Table of density of states near the Fermi level, work function, mean nearest-neighbour distance and surface energy for films that contain hafnium

The table holds the density of states near the Fermi level, work function, mean nearest-neighbour distance and surface energy of 7 films that contain hafnium. All values are my own calculations with PBEsol, run in VASP 6.6.1.

```json
[
  {"crystal": "HfIn(010)", "crystal structure": "Pnma", "film": "8.2 Å", "DOS within 0.2 eV of the Fermi level (states/eV per atom)": 1.051, "work function (eV)": 4.288, "mean nearest-neighbour distance (Å)": 2.874, "surface energy (J/m²)": 1.547},
  {"crystal": "HfPtSi2(010)", "crystal structure": "Pmn2_1", "film": "5.7 Å", "DOS within 0.2 eV of the Fermi level (states/eV per atom)": 0.500, "work function (eV)": 4.516, "mean nearest-neighbour distance (Å)": 2.475, "surface energy (J/m²)": 1.747},
  {"crystal": "ZrHf(10-10)", "crystal structure": "R-3m", "film": "4.5 Å", "DOS within 0.2 eV of the Fermi level (states/eV per atom)": 1.690, "work function (eV)": 3.921, "mean nearest-neighbour distance (Å)": 2.942, "surface energy (J/m²)": 1.806},
  {"crystal": "SrHfRu4Si4(010)", "crystal structure": "C2/m", "film": "8.3 Å", "DOS within 0.2 eV of the Fermi level (states/eV per atom)": 0.730, "work function (eV)": 4.286, "mean nearest-neighbour distance (Å)": 2.463, "surface energy (J/m²)": 2.227},
  {"crystal": "Hf4CdPt(100)", "crystal structure": "C2/m", "film": "11.3 Å", "DOS within 0.2 eV of the Fermi level (states/eV per atom)": 1.261, "work function (eV)": 4.250, "mean nearest-neighbour distance (Å)": 2.797, "surface energy (J/m²)": 2.722},
  {"crystal": "Zr5HfN6(010)", "crystal structure": "C2/m", "film": "9.6 Å", "DOS within 0.2 eV of the Fermi level (states/eV per atom)": 0.325, "work function (eV)": 2.748, "mean nearest-neighbour distance (Å)": 2.192, "surface energy (J/m²)": 2.782},
  {"crystal": "ZrHfN2(11-20)", "crystal structure": "P-6m2", "film": "7.9 Å", "DOS within 0.2 eV of the Fermi level (states/eV per atom)": 0.542, "work function (eV)": 3.873, "mean nearest-neighbour distance (Å)": 2.155, "surface energy (J/m²)": 2.837}
]
```

The highest density of states near the Fermi level here belongs to ZrHf(10-10), at 1.690 states/eV per atom. At the other end is Zr5HfN6(010), with 0.325 states/eV per atom. As a rule, a higher density of states near the Fermi level goes with a larger mean nearest-neighbour distance in this table. An exception I find is SrHfRu4Si4(010), whose density of states near the Fermi level (0.730 states/eV per atom) is higher than that of HfPtSi2(010) (0.500 states/eV per atom) while its mean nearest-neighbour distance (2.463 Å) is smaller than that of HfPtSi2(010) (2.475 Å).